The table lists the gap between filled and empty levels, distance to the site's neighbours and maximum atomic spin moment of 9 point defects in crystals that contain zirconium, calculated with r2SCAN+D3(BJ)-ATM in the unnamed code.

```
crystal,crystal structure,defect,gap between filled and empty levels (eV),mean distance to neighbours (Å),max. spin moment of an atom (μB)
ZrHf3Se3S5,Cm,"V-doped, cell of 24 atoms",0.00,2.489,1.271
BaZrO3,cubic perovskite,"P-doped, cell of 40 atoms",0.65,2.435,0.466
ZrTiS4,P-3m1,"V-doped, cell of 24 atoms",0.00,2.424,1.129
ZrO2,P2_1/c,"In-doped, cell of 48 atoms",0.00,2.220,0.126
Zr3Hf3N4O6,Cm,"C-doped, cell of 32 atoms",0.56,2.183,0.436
ZrHf2TiO8,P-42m,"Ta-doped, cell of 48 atoms",0.31,2.177,0.346
ZrGeO4,P4/nbm,"Bi-doped, cell of 24 atoms",0.24,2.090,0.137
ZrSiO4,I4_1/amd,"Bi-doped, cell of 48 atoms",0.74,2.028,0.173
Ba2ZrSnO6,Fm-3m,"Al-doped, cell of 40 atoms",0.00,1.985,0.114
```

Knowing the distance to the site's neighbours of a crystal in this table tells little about its gap between filled and empty levels. P-doped BaZrO3 and V-doped ZrTiS4 have nearly the same distance to the site's neighbours, 2.435 Å and 2.424 Å, but clearly different gaps between filled and empty levels: 0.65 eV and 0.00 eV.